Using SIESTA at the PBEsol level, we have calculated the transverse speed of sound, volume per atom and longitudinal speed of sound of 11 crystals that contain arsenic. The results are collected in the table below.

```
crystal              transverse speed of sound (km/s)  volume per atom (Å³)  longitudinal speed of sound (km/s)
Na3AsSe4 (I-43m)                                 1.53                24.643                                3.01
KSnAs (P6_3mc)                                   2.07                31.324                                3.55
GaInSbAs (Pmm2)                                  2.25                28.911                                4.04
Li4Mg4Bi3As (P-43m)                              2.32                24.418                                3.88
Al3CuAs2Te2 (P-4m2)                              2.59                25.311                                4.82
Mg3As2 (P-3m1)                                   2.91                21.404                                5.31
PbAs2O6 (P-31m)                                  2.94                13.123                                5.51
NbAs (I4_1md)                                    3.29                17.394                                5.97
ScAs (rock salt)                                 3.41                19.937                                5.84
Mg3AsP (Cmme)                                    3.62                23.011                                6.22
B2SbAs (P-4m2)                                   4.20                16.028                                6.62
```

On the whole, the data show an inverse tendency, with a lower transverse speed of sound mostly found alongside a larger volume per atom. One exception is Mg3AsP relative to PbAs2O6. The volume per atom is 23.011 Å³ for Mg3AsP and 13.123 Å³ for PbAs2O6, but the transverse speed of sound of Mg3AsP, 3.62 km/s, is higher than the 2.94 km/s of PbAs2O6. The largest volume per atom in the table belongs to KSnAs (31.324 Å³), and the smallest to PbAs2O6 (13.123 Å³). Calculations of this kind do not establish whether all of these crystals can be synthesised, and some exist only on paper.